Crystals of space group P31m: lattice parameter c and mean nearest-neighbour distance

The table lists the lattice parameter c and mean nearest-neighbour distance of 10 crystals of space group P31m. All values were calculated with SCAN in VASP.

```
crystal       c (Å)  mean nearest-neighbour distance (Å)
Al6Sb3As2P   6.8546                               2.4809
AlGa2In3P6   6.6020                               2.4109
Mg3SiSn2N6   5.3937                               1.8995
AlGa3In2As6  6.7550                               2.4768
AlGa2In3Sb6  7.3770                               2.7042
Al6As3P2N    6.2184                               2.1953
AlGa2In3As6  6.8498                               2.5040
Al3B3SbP2N3  5.4450                               1.7974
Ni2Cu3PtIr3  6.3169                               2.5490
AlGa2In3N6   5.4812                               1.9654
```

The mean nearest-neighbour distance generally increases with the lattice parameter c. This holds for most, though not necessarily all, of the crystals. Compare Al6Sb3As2P with Ni2Cu3PtIr3. The lattice parameter c is 6.8546 Å for Al6Sb3As2P and 6.3169 Å for Ni2Cu3PtIr3. The mean nearest-neighbour distance, however, is 2.4809 Å for Al6Sb3As2P and 2.5490 Å for Ni2Cu3PtIr3, so that of Al6Sb3As2P is smaller. Of all crystals listed, AlGa2In3Sb6 has the largest lattice parameter c (7.3770 Å). Mg3SiSn2N6 has the smallest lattice parameter c (5.3937 Å).